### Point defects in crystals that contain bismuth: distance to the site's neighbours and gap between filled and empty levels

Calculated with r2SCAN in the unnamed code, the distance to the site's neighbours and gap between filled and empty levels of 7 point defects in crystals that contain bismuth are collected in the table below.

```
crystal     crystal structure                             defect  mean distance to neighbours (Å)  gap between filled and empty levels (eV)
BiVO4                  I4_1/a         Nb-doped, cell of 24 atoms                            1.866                                       2.4
Bi2SeO2                I4/mmm                             25% Ga                            1.901                                       0.9
Pt2Bi2O7                Fd-3m         Ga-doped, cell of 44 atoms                            2.015                                       0.0
Bi2O3                    P31c         Sb-doped, cell of 40 atoms                            1.995                                       2.1
La3Au3Bi4               I-43d         Ni-doped, cell of 40 atoms                            2.923                                       0.0
BiSb3Br4O4                  –  Pb-doped, sheet, cell of 24 atoms                            2.607                                       0.0
TaBiO4                    P-1         Zr-doped, cell of 24 atoms                            2.106                                       0.2
```

The distance to the site's neighbours and the gap between filled and empty levels tend to move in opposite directions: crystals with a larger distance to the site's neighbours mostly show a smaller gap between filled and empty levels. With a distance to the site's neighbours of 1.995 Å, Sb-doped Bi2O3 exceeds Bi2SeO2 with 25% Ga (1.901 Å) in this respect, yet the gap between filled and empty levels of Sb-doped Bi2O3, 2.1 eV, is larger than that of Bi2SeO2 with 25% Ga, 0.9 eV. Consider Nb-doped BiVO4 and Bi2SeO2 with 25% Ga: the distances to the site's neighbours are nearly equal, 1.866 Å and 1.901 Å, but the gaps between filled and empty levels are 2.4 eV and 0.9 eV.